Calculated mean nearest-neighbour distance and density for crystals of space group Pmmm

Using VASP 6.6.1 at the r2SCAN level, we calculated the mean nearest-neighbour distance and density of 16 crystals of space group Pmmm. The values are listed below. The mean atomic mass needs no calculation, since it follows from the formula alone.

```
crystal	mean nearest-neighbour distance (Å)	mean atomic mass (u)	density (g/cm³)
Sc2AlGaN4	2.1556	30	4.9
ScNbH2	1.9522	35	5.0
MgZnCu2O4	2.0914	35	6.2
Rb3NaH4	2.7715	35	2.5
Ti4Al7Rh	2.7403	40	4.3
Ti2SiGe	2.6280	49	5.3
TiVSiGe	2.5334	50	5.8
HfTi3Si4	2.6418	54	5.9
ZrVPd2Si4	2.6067	58	6.7
TaCuBr2F	2.4841	85	6.3
Mg3HgTe2Se2	2.8400	86	5.8
AlCuRuW	2.6193	94	11.2
CdHg2SnS4	2.7595	95	7.3
CdHg2SnSe4	2.8711	119	8.1
CdHg2SnTe4	3.0595	143	8.2
SnPb3Te2Se2	3.1515	144	7.5
```

Crystals with a higher mean atomic mass tend to have a larger mean nearest-neighbour distance as well, although the trend is not perfect. The trend does not hold everywhere. Compare TaCuBr2F and Rb3NaH4, with a mean atomic mass of 85 u and 35 u respectively. Although TaCuBr2F has the higher mean atomic mass, its mean nearest-neighbour distance of 2.4841 Å is smaller than the 2.7715 Å found for Rb3NaH4. Another pair that breaks the pattern is ZrVPd2Si4 and Ti4Al7Rh. Although ZrVPd2Si4 has the higher mean atomic mass, at 58 u compared with 40 u, its mean nearest-neighbour distance of 2.6067 Å is smaller than that of Ti4Al7Rh, which is 2.7403 Å. The mean nearest-neighbour distance increases steadily along the series CdHg2SnS4 2.7595 Å, CdHg2SnSe4 2.8711 Å, CdHg2SnTe4 3.0595 Å, in which a single element is replaced by the next one down its group. SnPb3Te2Se2 has the largest mean nearest-neighbour distance in the table, at 3.1515 Å, whereas the smallest mean nearest-neighbour distance belongs to ScNbH2, at 1.9522 Å.